# Crystals that contain zirconium: shear modulus, bulk modulus, density and lattice thermal conductivity at 300 K

Below are shear modulus, bulk modulus, density and lattice thermal conductivity at 300 K of 6 crystals that contain zirconium. All values were calculated in Quantum ESPRESSO 7.5 with PBEsol.

| crystal | structure | shear modulus (GPa) | bulk modulus (GPa) | density (g/cm³) | lattice thermal conductivity at 300 K (W/(m K)) |
|---|---|---|---|---|---|
| Li2ZrN2 | P-3m1 | 120 | 140.05 | 4.436 | 13.43 |
| ZrGeC2 | R3m | 42 | 150.63 | 5.541 | 65.75 |
| ZrPtGe | half-Heusler | 65 | 159.84 | 10.361 | 15.30 |
| ZrGeC2 | P3m1 | 54 | 149.33 | 5.539 | 44.43 |
| Zr2SN2 | P-3m1 | 84 | 170.16 | 5.654 | 15.02 |
| ZrSiC2 | P3m1 | 53 | 165.20 | 4.519 | 36.99 |

The lattice thermal conductivity at 300 K is highest for ZrGeC2 (R3m) (65.75 W/(m K)) and lowest for Li2ZrN2 (13.43 W/(m K)). Where the lattice thermal conductivity at 300 K is higher, the shear modulus is mostly lower. Compared with ZrSiC2, ZrGeC2 (P3m1) has the higher lattice thermal conductivity at 300 K (44.43 W/(m K) against 36.99 W/(m K)), yet its shear modulus of 54 GPa is higher than the 53 GPa of ZrSiC2. Averaged over the 3 crystals that contain carbon, the lattice thermal conductivity at 300 K is 49.06 W/(m K). Over the others it is 14.58 W/(m K).